Calculated ionisation energy and minimum direct gap of sheets that contain selenium

Calculated ionisation energy and minimum direct gap are given for 7 sheets that contain selenium. The calculations used r2SCAN+rVV10 and were run in VASP 6.6.1. The input structures were relaxed with rVV10 prior to this work.

```
crystal,form,ionisation energy (eV),minimum direct gap (eV)
GeSnSb4Se8,2 layers,5.3,0.39
HfIn2Se3,2 layers,4.2,0.56
PbAs2Te2Se2,2 layers,5.1,0.61
GaAsP2Se6,2 layers,5.2,1.15
GeSe,2 layers,4.9,1.29
WSe2,5 layers,5.1,1.53
PtGeSe2S2,single layer,6.3,1.55
```

No clear dependence of the ionisation energy on the minimum direct gap can be read from the table. WSe2 (minimum direct gap 1.53 eV) and PtGeSe2S2 (minimum direct gap 1.55 eV) are nearly matched in minimum direct gap. Their ionisation energies, 5.1 eV and 6.3 eV, are not. PtGeSe2S2 has the largest minimum direct gap in this set (1.55 eV). The smallest value is that of GeSnSb4Se8 (0.39 eV).